**Table of Poisson's ratio and longitudinal speed of sound for crystals that contain arsenic**

This table covers 8 crystals that contain arsenic. Its columns give the Poisson's ratio and longitudinal speed of sound. The numbers come from PET-OMat-S+D3(BJ) calculations run in UPET 0.3.1.

<table>
<tr><th>crystal</th><th>structure</th><th>Poisson's ratio</th><th>longitudinal speed of sound (km/s)</th></tr>
<tr><td>Ga3InAs4</td><td>P-4m2</td><td>0.280</td><td>4.5</td></tr>
<tr><td>Al5Ga3Sb2As6</td><td>Cm</td><td>0.263</td><td>5.1</td></tr>
<tr><td>In4Sb2AsP</td><td>P-42m</td><td>0.305</td><td>3.8</td></tr>
<tr><td>Al4AsP3</td><td>P-4m2</td><td>0.276</td><td>7.2</td></tr>
<tr><td>InAs</td><td>wurtzite</td><td>0.298</td><td>3.9</td></tr>
<tr><td>In2BAs2P</td><td>I-4m2</td><td>0.303</td><td>4.7</td></tr>
<tr><td>Ga3AsP2</td><td>Imm2</td><td>0.246</td><td>5.5</td></tr>
<tr><td>Al2GaAs3</td><td>Cc</td><td>0.264</td><td>5.4</td></tr>
</table>

Now compare the longitudinal speed of sound with the Poisson's ratio. Crystals with a higher longitudinal speed of sound mostly have a lower Poisson's ratio. This is a tendency, not a strict rule. Here is one exception. The longitudinal speed of sound of Al4AsP3 is 7.2 km/s, and that of Al5Ga3Sb2As6 is 5.1 km/s. So Al4AsP3 has the higher longitudinal speed of sound. But the Poisson's ratio of Al4AsP3 is higher: 0.276, compared with 0.263 for Al5Ga3Sb2As6. Which crystal has the highest longitudinal speed of sound? The answer is Al4AsP3, with 7.2 km/s. The lowest longitudinal speed of sound is found for In4Sb2AsP, with 3.8 km/s. Let us compare averages. The 4 crystals that contain indium have a mean longitudinal speed of sound of 4.2 km/s. The rest have a mean longitudinal speed of sound of 5.8 km/s.